Using VASP at the AM05 level, we obtain the mean nearest-neighbour distance and density for 10 crystals of space group R-3m. The table below summarizes them. The formula of each crystal fixes its mean atomic mass, so this column is not a computed result.

```
crystal     mean nearest-neighbour distance (Å)  mean atomic mass (u)  density (g/cm³)
SiC4                                     1.6045                    15              3.4
Ti2CN                                    2.1227                    30              5.3
Y2Al3N5                                  2.1622                    33              5.1
ZnCdO2                                   2.2069                    52              7.7
Sc2AlIn2N5                               2.2168                    42              6.2
Y2Ga3N5                                  2.2184                    46              6.7
Y2Sc3N5                                  2.2978                    38              5.1
Y2In3N5                                  2.3631                    59              7.4
Ag                                       2.8646                   108             10.7
Bi                                       3.0801                   209             10.0
```

On the whole, the density grows with the mean atomic mass, although the trend admits exceptions. One exception concerns Y2Sc3N5 and Ti2CN: Y2Sc3N5 has the higher mean atomic mass, 38 u compared with 30 u, but its density, 5.1 g/cm³, is lower than the 5.3 g/cm³ of Ti2CN. The series Y2Al3N5 5.1 g/cm³, Y2Ga3N5 6.7 g/cm³, Y2In3N5 7.4 g/cm³ changes only one element, moving down its group, and the density grows at each step.